**Phosphorus-doped crystals that contain carbon, change in volume per atom and distance to the site's neighbours**

Calculated change in volume per atom and distance to the site's neighbours for 18 phosphorus-doped crystals that contain carbon (LDA, VASP).

```
crystal     crystal structure                                                              defect  change in volume (%)  mean distance to neighbours (Å)
GeC7                    P-43m                                           P-doped, cell of 64 atoms                 −0.70                           1.7185
Zr3Si5C8                  P-4                                           P-doped, cell of 32 atoms                 −0.68                           1.8583
SiGe2C                    R3m                                           P-doped, cell of 28 atoms                 −0.14                           2.3017
Al2CS                     R3m   P-doped, −2% biaxial strain in the (0001) plane, cell of 28 atoms                  0.99                           2.2903
MoSiC2                   P3m1                                           P-doped, cell of 32 atoms                  1.91                           2.2954
TaNb2CN2                   C2  P-doped, +2.4% biaxial strain in the (100) plane, cell of 24 atoms                  1.98                           2.3591
Hf2InC               P6_3/mmc                                           P-doped, cell of 32 atoms                  2.25                           2.4010
Si5SnC6                  P3m1                                           P-doped, cell of 48 atoms                  2.43                           2.1767
TiNb3Al2C2               P3m1                                           P-doped, cell of 32 atoms                  2.61                           2.2967
Si4SnC5                  P3m1                                           P-doped, cell of 40 atoms                  2.77                           2.1806
TaNbCN                    R3m                                           P-doped, cell of 28 atoms                  2.88                           2.4111
TiSi3C4                  P3m1                                           P-doped, cell of 32 atoms                  3.41                           2.2466
HfSiC2                    R3m                                           P-doped, cell of 28 atoms                  3.48                           2.3550
Hf3CN2                  P-3m1                                           P-doped, cell of 24 atoms                  3.49                           2.4027
Ti2CN                    R-3m                                           P-doped, cell of 28 atoms                  3.70                           2.2888
NbW2C2N                  P3m1                                           P-doped, cell of 24 atoms                  3.80                           2.3200
C                     diamond                                           P-doped, cell of 32 atoms                  4.69                           1.7112
LiAlC2O6                  R-3                                           P-doped, cell of 40 atoms                 10.09                           1.7231
```

Plotted against the distance to the site's neighbours, the change in volume per atom would show no clear pattern for these entries. The 3 crystals that contain hafnium have a mean distance to the site's neighbours of 2.3862 Å, the others one of 2.1452 Å. Range of distance to the site's neighbours: from 1.7112 Å for P-doped C up to 2.4111 Å for P-doped TaNbCN.